## Band gaps of crystals that contain oxygen

For 16 crystals that contain oxygen, the table gives the band gaps as calculated with SCAN using VASP. The crystal structures were relaxed with PBE beforehand. No calculation is needed for the mean atomic mass, which the formula fixes.

```
crystal,structure,mean atomic mass (u),band gap (eV)
Li8VO6,R-3,13.50,0.00
SiCO4,I-4,17.35,7.51
CaV2O6,C2/m,26.44,2.97
TiNbO4,Pmn2_1,34.13,0.00
ZrO2,Pca2_1,41.07,4.32
Zr2NbO6,P-3m1,41.26,0.00
MgZn2CdO4,P3m1,41.43,0.32
SrZrO3,Imma,45.37,4.06
K2NbBiO6,Fm-3m,47.61,0.34
HfTiO4,P2_1,48.39,2.86
BaHfTi2O6,P4/mmm,50.75,0.00
ZrHfO4,I-4m2,55.62,4.55
BaSrZrPbO6,Pmmm,61.94,1.69
Ba4ZrHfSn2O12,I4/mmm,62.42,2.51
YBiO3,P3m1,69.18,2.65
LuBi2BrO4,P4/mmm,92.10,1.75
```

With almost equal mean atomic mass, 41.07 u for ZrO2 and 41.43 u for MgZn2CdO4, the two differ clearly in band gap: 4.32 eV against 0.32 eV. The band gap does not follow the mean atomic mass in any clear way here. The 3 crystals that contain niobium have a mean band gap of 0.11 eV. The others average 2.71 eV.